We ran PBEsol calculations in VASP on 10 crystals that contain silver, and what you see in the table are the resulting effective electron mass, mean nearest-neighbour distance and density. Unlike the other values, the mean atomic mass doesn't come from a calculation. The formula fixes it.

```
crystal         structure  electron mass (mₑ)  mean nearest-neighbour distance (Å)  density (g/cm³)  mean atomic mass (u)
Ag3AuHg4Te4I4          Pm               0.225                                 2.72              7.4                146.31
La2YAg3O6            C2/m               0.703                                 2.10              6.1                 65.53
AlGaAg6F12           R-3m               0.502                                 2.03              5.9                 48.60
InAgGe2O6             R-3               0.303                                 2.00              5.6                 46.39
CdAg2HgAs2S6           P1               0.498                                 2.35              5.6                 72.58
AlAgTeS        I2_12_12_1               0.170                                 2.43              4.9                 73.63
CsKAgBiBr6          F-43m               0.277                                 2.99              4.6                 96.83
CsRbAgAsCl6         F-43m               0.334                                 2.73              3.8                 61.39
NaAgBrCl             P3m1               0.336                                 2.63              3.5                 61.55
Li3AgH8N4             I-4               0.516                                 1.31              2.4                 12.05
```

The mean nearest-neighbour distance spans from 1.31 Å for Li3AgH8N4 up to 2.99 Å for CsKAgBiBr6. Now compare mean nearest-neighbour distance with mean atomic mass: crystals with a larger mean nearest-neighbour distance mostly have a higher mean atomic mass too. If you compare CsRbAgAsCl6 with CdAg2HgAs2S6, it goes against the trend. CsRbAgAsCl6 has the larger mean nearest-neighbour distance (2.73 Å against 2.35 Å), and still its mean atomic mass (61.39 u) is lower than that of CdAg2HgAs2S6 (72.58 u). For Ag3AuHg4Te4I4 and CsRbAgAsCl6 the mean nearest-neighbour distance hardly differs (2.72 Å and 2.73 Å), while the mean atomic mass clearly does (146.31 u and 61.39 u).